### Crystals of space group R3c and their density and transverse speed of sound

Here you find calculated density and transverse speed of sound for 12 crystals of space group R3c. The method is MACE-MPA-0, and the program is MACE.

| crystal | density (g/cm³) | transverse speed of sound (km/s) |
|---|---|---|
| LuGaO3 | 8.39 | 2.82 |
| CrFeO3 | 4.95 | 3.67 |
| AlFeO3 | 4.50 | 4.45 |
| CrGaO3 | 5.55 | 3.94 |
| MgTiO3 | 3.77 | 4.48 |
| ScInO3 | 5.47 | 3.61 |
| MgSiO3 | 3.85 | 5.89 |
| ZrMnO3 | 4.94 | 3.42 |
| CdSnO3 | 7.22 | 3.05 |
| RuBiO3 | 9.30 | 1.98 |
| YGaO3 | 5.83 | 3.24 |
| YInO3 | 5.92 | 3.11 |

The transverse speed of sound is highest for MgSiO3 (5.89 km/s) and lowest for RuBiO3 (1.98 km/s). Crystals with a higher density tend to have a lower transverse speed of sound. Take CrGaO3 and ZrMnO3. The density of CrGaO3 is higher (5.55 g/cm³ vs. 4.94 g/cm³), but its transverse speed of sound is higher (3.94 km/s vs. 3.42 km/s). This goes against the trend.